You'll find 11 crystals of space group Cmme listed below together with their density, minimum optical phonon frequency, mean nearest-neighbour distance and maximum zone-centre phonon frequency without LO shift, each calculated with PET-OMat-S using UPET 0.3.1.

```json
[
  {"crystal": "HfCoPtSi2", "density (g/cm³)": 11.096, "min. optical phonon at Γ (cm⁻¹)": 54.35, "mean nearest-neighbour distance (Å)": 2.412, "max. phonon at Γ, no LO shift (cm⁻¹)": 540.9},
  {"crystal": "NaLi3Se2", "density (g/cm³)": 1.916, "min. optical phonon at Γ (cm⁻¹)": -114.38, "mean nearest-neighbour distance (Å)": 2.446, "max. phonon at Γ, no LO shift (cm⁻¹)": 527.5},
  {"crystal": "HfCoPdSi2", "density (g/cm³)": 9.112, "min. optical phonon at Γ (cm⁻¹)": 81.02, "mean nearest-neighbour distance (Å)": 2.410, "max. phonon at Γ, no LO shift (cm⁻¹)": 518.9},
  {"crystal": "HfCoNiSi2", "density (g/cm³)": 8.704, "min. optical phonon at Γ (cm⁻¹)": 86.16, "mean nearest-neighbour distance (Å)": 2.366, "max. phonon at Γ, no LO shift (cm⁻¹)": 505.9},
  {"crystal": "Al2CuRu", "density (g/cm³)": 6.725, "min. optical phonon at Γ (cm⁻¹)": 116.05, "mean nearest-neighbour distance (Å)": 2.560, "max. phonon at Γ, no LO shift (cm⁻¹)": 475.5},
  {"crystal": "WMoSi4", "density (g/cm³)": 7.964, "min. optical phonon at Γ (cm⁻¹)": 124.33, "mean nearest-neighbour distance (Å)": 2.606, "max. phonon at Γ, no LO shift (cm⁻¹)": 429.6},
  {"crystal": "CoCu", "density (g/cm³)": 8.891, "min. optical phonon at Γ (cm⁻¹)": -96.52, "mean nearest-neighbour distance (Å)": 2.414, "max. phonon at Γ, no LO shift (cm⁻¹)": 278.5},
  {"crystal": "WMo3", "density (g/cm³)": 12.324, "min. optical phonon at Γ (cm⁻¹)": 52.05, "mean nearest-neighbour distance (Å)": 2.737, "max. phonon at Γ, no LO shift (cm⁻¹)": 248.9},
  {"crystal": "Cu3Rh", "density (g/cm³)": 9.593, "min. optical phonon at Γ (cm⁻¹)": -87.02, "mean nearest-neighbour distance (Å)": 2.505, "max. phonon at Γ, no LO shift (cm⁻¹)": 248.1},
  {"crystal": "WMo", "density (g/cm³)": 14.531, "min. optical phonon at Γ (cm⁻¹)": 100.06, "mean nearest-neighbour distance (Å)": 2.742, "max. phonon at Γ, no LO shift (cm⁻¹)": 244.6},
  {"crystal": "ScGeSbSe4", "density (g/cm³)": 5.206, "min. optical phonon at Γ (cm⁻¹)": -136.95, "mean nearest-neighbour distance (Å)": 2.768, "max. phonon at Γ, no LO shift (cm⁻¹)": 227.2}
]
```

Of all the crystals here, WMoSi4 has the highest minimum optical phonon frequency (124.33 cm⁻¹) and ScGeSbSe4 the lowest (-136.95 cm⁻¹). Comparing density with minimum optical phonon frequency across these crystals, I find no recognisable pattern. Imaginary phonon frequencies are given as negative numbers in the table. A negative value therefore means the structure isn't stable in this form.